Data on density, formation energy and maximum zone-centre phonon frequency without LO shift for crystals of space group P-4m2

The table lists density, formation energy and maximum zone-centre phonon frequency without LO shift for 12 crystals of space group P-4m2, calculated with PET-OMat-S in UPET 0.3.1.

```json
[
  {"crystal": "KNbCuN2", "density (g/cm³)": 4.2, "formation energy (eV/atom)": -0.25, "max. phonon at Γ, no LO shift (cm⁻¹)": 437.07},
  {"crystal": "BSbP2", "density (g/cm³)": 4.4, "formation energy (eV/atom)": 0.17, "max. phonon at Γ, no LO shift (cm⁻¹)": 713.64},
  {"crystal": "Li2MnCoAs2", "density (g/cm³)": 5.2, "formation energy (eV/atom)": -0.50, "max. phonon at Γ, no LO shift (cm⁻¹)": 337.43},
  {"crystal": "GaInSb2", "density (g/cm³)": 5.3, "formation energy (eV/atom)": -0.11, "max. phonon at Γ, no LO shift (cm⁻¹)": 191.17},
  {"crystal": "HgCdTe2", "density (g/cm³)": 6.4, "formation energy (eV/atom)": -0.31, "max. phonon at Γ, no LO shift (cm⁻¹)": 132.55},
  {"crystal": "TiTlCuN2", "density (g/cm³)": 6.8, "formation energy (eV/atom)": -0.32, "max. phonon at Γ, no LO shift (cm⁻¹)": 493.72},
  {"crystal": "Co3Ni3Cu2", "density (g/cm³)": 9.0, "formation energy (eV/atom)": 0.10, "max. phonon at Γ, no LO shift (cm⁻¹)": 270.11},
  {"crystal": "Mo8N5", "density (g/cm³)": 9.2, "formation energy (eV/atom)": -0.30, "max. phonon at Γ, no LO shift (cm⁻¹)": 644.38},
  {"crystal": "Hf2CoPt3Si4", "density (g/cm³)": 12.1, "formation energy (eV/atom)": -0.75, "max. phonon at Γ, no LO shift (cm⁻¹)": 544.46},
  {"crystal": "Ni3Pt3P2", "density (g/cm³)": 13.0, "formation energy (eV/atom)": -0.08, "max. phonon at Γ, no LO shift (cm⁻¹)": 278.48},
  {"crystal": "Ni3Pt3As2", "density (g/cm³)": 13.5, "formation energy (eV/atom)": -0.05, "max. phonon at Γ, no LO shift (cm⁻¹)": 221.32},
  {"crystal": "Ni3Pt3Sb2", "density (g/cm³)": 13.8, "formation energy (eV/atom)": -0.15, "max. phonon at Γ, no LO shift (cm⁻¹)": 192.90}
]
```

Sorting the entries by density does not bring the maximum zone-centre phonon frequency without LO shift into any clear order. Of all entries, BSbP2 has the highest maximum zone-centre phonon frequency without LO shift, 713.64 cm⁻¹, and HgCdTe2 the lowest maximum zone-centre phonon frequency without LO shift, 132.55 cm⁻¹. Some of these crystals exist only on paper, and calculations of this kind do not show which of them can be made.